For 13 films that contain arsenic, the ionisation energy, band gap and electron affinity were calculated with HSE06+D3(BJ) using VASP. The results are given in the table. The structures used in these calculations had previously been relaxed with PBE.

<table>
<tr><th>crystal</th><th>crystal structure</th><th>film</th><th>ionisation energy (eV)</th><th>band gap (eV)</th><th>electron affinity (eV)</th></tr>
<tr><td>AlAs(110)</td><td>zinc blende</td><td>10.1 Å</td><td>5.806</td><td>1.46</td><td>4.351</td></tr>
<tr><td>GaIn2AsP2(010)</td><td>Imm2</td><td>8.3 Å</td><td>5.427</td><td>1.67</td><td>3.756</td></tr>
<tr><td>Al2Ga2InAs5(11-20)</td><td>R3m</td><td>8.2 Å</td><td>5.521</td><td>1.77</td><td>3.753</td></tr>
<tr><td>Al5Sb2As3(110)</td><td>–</td><td>10 Å, Sb at the surface</td><td>5.195</td><td>0.89</td><td>4.307</td></tr>
<tr><td>Al2AsP(11-20)</td><td>R3m</td><td>7.9 Å</td><td>6.007</td><td>1.96</td><td>4.044</td></tr>
<tr><td>GaIn2Sb2As(100)</td><td>Imm2</td><td>8.9 Å</td><td>4.988</td><td>1.36</td><td>3.628</td></tr>
<tr><td>Al3SbAsP(11-20)</td><td>P3m1</td><td>4.1 Å</td><td>6.034</td><td>2.58</td><td>3.459</td></tr>
<tr><td>Al3Ga2As3P2(100)</td><td>Imm2</td><td>8.0 Å</td><td>5.822</td><td>1.91</td><td>3.917</td></tr>
<tr><td>InAs(110)</td><td>zinc blende</td><td>10.9 Å</td><td>5.244</td><td>1.18</td><td>4.066</td></tr>
<tr><td>Ga3SbAs2(010)</td><td>Imm2</td><td>6.3 Å</td><td>4.932</td><td>0.60</td><td>4.333</td></tr>
<tr><td>In3As2P(11-20)</td><td>P3m1</td><td>8.6 Å</td><td>5.425</td><td>1.56</td><td>3.863</td></tr>
<tr><td>Al5As3P2(110)</td><td>–</td><td>10 Å, P at the surface</td><td>5.874</td><td>1.46</td><td>4.416</td></tr>
<tr><td>Al4AsP3(11-20)</td><td>R3m</td><td>9.8 Å</td><td>6.043</td><td>1.62</td><td>4.426</td></tr>
</table>

- The band gap ranges from 0.60 eV for Ga3SbAs2(010) to 2.58 eV for Al3SbAsP(11-20).
- For most pairs of crystals in the table, the one with the higher ionisation energy also has the larger band gap.
- Although the ionisation energy of Al5As3P2(110) (5.874 eV) is higher than that of GaIn2AsP2(010) (5.427 eV), the band gap of Al5As3P2(110) (1.46 eV) is smaller than that of GaIn2AsP2(010) (1.67 eV).
- A further exception is Al4AsP3(11-20): its ionisation energy of 6.043 eV is higher than that of Al3Ga2As3P2(100) (5.822 eV), yet its band gap of 1.62 eV is smaller than that of Al3Ga2As3P2(100) (1.91 eV).
- The 7 crystals that contain phosphorus have a mean band gap of 1.82 eV, compared with 1.21 eV for the others.
- For Al3SbAsP(11-20) and Al4AsP3(11-20), the ionisation energy differs only slightly (6.034 eV against 6.043 eV), whereas the band gap differs considerably (2.58 eV against 1.62 eV).